# Crystals of four elements, mean nearest-neighbour distance, formation energy and density

Calculated with optB88-vdW in SIESTA 5.4.2, the mean nearest-neighbour distance, formation energy and density of 17 crystals of four elements are listed here. The mean atomic masses are fixed by the formulas and were not calculated.

```json
[
  {"crystal": "AlIn2B3As6 (Cm)", "mean atomic mass (u)": 61.5, "mean nearest-neighbour distance (Å)": 2.2342, "formation energy (eV/atom)": 0.0358, "density (g/cm³)": 5.0},
  {"crystal": "CdSiTe2Se (R3m)", "mean atomic mass (u)": 94.9, "mean nearest-neighbour distance (Å)": 2.8211, "formation energy (eV/atom)": -0.1038, "density (g/cm³)": 5.8},
  {"crystal": "ZrNi2GeN4 (Cm)", "mean atomic mass (u)": 42.2, "mean nearest-neighbour distance (Å)": 1.8860, "formation energy (eV/atom)": -0.1486, "density (g/cm³)": 4.5},
  {"crystal": "GaSbTeSe2 (Cm)", "mean atomic mass (u)": 95.4, "mean nearest-neighbour distance (Å)": 2.7845, "formation energy (eV/atom)": -0.2913, "density (g/cm³)": 5.7},
  {"crystal": "MgCuPdSn (F-43m)", "mean atomic mass (u)": 78.2, "mean nearest-neighbour distance (Å)": 2.8012, "formation energy (eV/atom)": -0.3601, "density (g/cm³)": 7.7},
  {"crystal": "NaMn2InSe4 (I-42m)", "mean atomic mass (u)": 70.4, "mean nearest-neighbour distance (Å)": 2.5806, "formation energy (eV/atom)": -0.6433, "density (g/cm³)": 4.2},
  {"crystal": "ZrHfNi4Si4 (Cmmm)", "mean atomic mass (u)": 61.7, "mean nearest-neighbour distance (Å)": 2.4005, "formation energy (eV/atom)": -0.7200, "density (g/cm³)": 7.4},
  {"crystal": "Ni2SCl2O (Pmm2)", "mean atomic mass (u)": 39.4, "mean nearest-neighbour distance (Å)": 2.1583, "formation energy (eV/atom)": -0.8085, "density (g/cm³)": 4.0},
  {"crystal": "Zr2Te2SeS (P3m1)", "mean atomic mass (u)": 91.4, "mean nearest-neighbour distance (Å)": 2.7337, "formation energy (eV/atom)": -1.3267, "density (g/cm³)": 5.5},
  {"crystal": "CaRu2PbO6 (I-42m)", "mean atomic mass (u)": 54.5, "mean nearest-neighbour distance (Å)": 2.1043, "formation energy (eV/atom)": -1.7109, "density (g/cm³)": 7.4},
  {"crystal": "VAl2SbO8 (P3m1)", "mean atomic mass (u)": 29.6, "mean nearest-neighbour distance (Å)": 1.7473, "formation energy (eV/atom)": -2.2272, "density (g/cm³)": 2.1},
  {"crystal": "NbAlPb2O6 (Fm-3m)", "mean atomic mass (u)": 63.0, "mean nearest-neighbour distance (Å)": 2.1247, "formation energy (eV/atom)": -2.5735, "density (g/cm³)": 8.4},
  {"crystal": "Ba2TiPbO6 (P4mm)", "mean atomic mass (u)": 62.6, "mean nearest-neighbour distance (Å)": 2.1590, "formation energy (eV/atom)": -2.7718, "density (g/cm³)": 6.9},
  {"crystal": "LaScIn2O6 (R3)", "mean atomic mass (u)": 51.0, "mean nearest-neighbour distance (Å)": 2.1505, "formation energy (eV/atom)": -2.7878, "density (g/cm³)": 6.1},
  {"crystal": "LaAl2BiO6 (R32)", "mean atomic mass (u)": 49.8, "mean nearest-neighbour distance (Å)": 2.0354, "formation energy (eV/atom)": -3.0364, "density (g/cm³)": 7.4},
  {"crystal": "LaScAl2O6 (R32)", "mean atomic mass (u)": 33.4, "mean nearest-neighbour distance (Å)": 1.9801, "formation energy (eV/atom)": -3.5841, "density (g/cm³)": 5.3},
  {"crystal": "ZrHfTi2O8 (P-1)", "mean atomic mass (u)": 41.1, "mean nearest-neighbour distance (Å)": 1.9867, "formation energy (eV/atom)": -3.6104, "density (g/cm³)": 5.8}
]
```

Mean nearest-neighbour distance ranges from 1.7473 Å for VAl2SbO8 to 2.8211 Å for CdSiTe2Se. Where the mean atomic mass is higher, the mean nearest-neighbour distance is mostly larger too. An exception is CaRu2PbO6. Its mean atomic mass, 54.5 u, is higher than that of Ni2SCl2O, 39.4 u, but its mean nearest-neighbour distance, 2.1043 Å, is smaller than the 2.1583 Å of Ni2SCl2O. The tendency likewise fails for NbAlPb2O6 against AlIn2B3As6: a higher mean atomic mass (63.0 u against 61.5 u) goes with a smaller mean nearest-neighbour distance (2.1247 Å against 2.2342 Å).